Table 1 gives calculated values of effective hole mass and mean nearest-neighbour distance for 8 crystals that contain aluminium. The calculations used PBE and were run in VASP. Unlike the other columns, the mean atomic mass comes from the formula alone.

\begin{tabular}{lrrrr}
\hline
crystal & structure & hole mass (mₑ) & mean nearest-neighbour distance (Å) & mean atomic mass (u) \\
\hline
La2AlBiO6 & R-3 & 2.0 & 2.0842 & 61 \\
Al2In3BN6 & Cm & 0.3 & 1.8849 & 41 \\
Y4AlN5 & C2/m & 0.4 & 2.3331 & 45 \\
YScAlBiO6 & R3 & 3.5 & 2.0501 & 47 \\
Al2SbAs & Cm & 0.2 & 2.5394 & 63 \\
Al5Ga3As8 & Cm & 0.1 & 2.4825 & 59 \\
ScAlInN3 & P2\_1/m & 0.7 & 2.1574 & 38 \\
Al5GaAs3P3 & P31m & 0.3 & 2.4123 & 44 \\
\hline
\end{tabular}

Across the table, the effective hole mass is largest for YScAlBiO6 and smallest for Al5Ga3As8. The two values are 3.5 mₑ and 0.1 mₑ. In most cases, a larger effective hole mass goes with a smaller mean nearest-neighbour distance.

The trend does not hold for ScAlInN3 relative to Al2In3BN6. The effective hole mass is larger for ScAlInN3 (0.7 mₑ) than for Al2In3BN6 (0.3 mₑ). The mean nearest-neighbour distance of ScAlInN3 (2.1574 Å) is nonetheless larger than that of Al2In3BN6 (1.8849 Å). The 3 crystals that contain arsenic have a mean effective hole mass of 0.2 mₑ. The remaining crystals average 1.4 mₑ.